## Crystals of space group R3m compared by formation energy, volume per atom and band gap

I calculated the formation energy, volume per atom and band gap for 11 crystals of space group R3m with WC, using GPAW 26.7.0, and put the results in the table below.

```
crystal	formation energy (eV/atom)	volume per atom (Å³)	band gap (eV)
AlBSbAs	0.3457	20.5	0.000
AlGaPN	-0.4756	15.3	0.000
Cd2BiCl	-0.1725	33.7	0.000
PtGeTeS	-0.1234	19.7	0.000
NaSiNO	-0.5342	16.3	0.000
Ga3InSbP3	-0.2237	23.6	0.270
NaGeNO	-0.1331	17.7	0.345
ZnCdSe2	-0.5948	25.1	0.596
CaZnO2	-2.0558	14.4	1.523
MgZnO2	-2.0553	11.8	1.609
NaCNO	-0.9512	14.4	4.534
```

As a rule, a larger band gap goes along with a lower formation energy in this table, though it doesn't hold for every pair. It doesn't hold for NaGeNO and NaSiNO. With 0.345 eV against 0.000 eV, NaGeNO has the larger band gap of the two, yet its formation energy (-0.1331 eV/atom) is higher than that of NaSiNO (-0.5342 eV/atom).

Likewise for NaCNO and CaZnO2, the band gap is larger for NaCNO (4.534 eV, compared with 1.523 eV for CaZnO2), and still the formation energy of NaCNO is higher (-0.9512 eV/atom, compared with -2.0558 eV/atom). Down one group of the periodic table, NaCNO 4.534 eV, NaSiNO 0.000 eV, NaGeNO 0.345 eV, the band gap neither rises nor falls consistently. Averaged over the 5 crystals that contain oxygen, the band gap is 1.602 eV, compared with 0.144 eV for the others. Bear in mind that some of these crystals exist only on paper, and calculations like these don't show which ones can be made.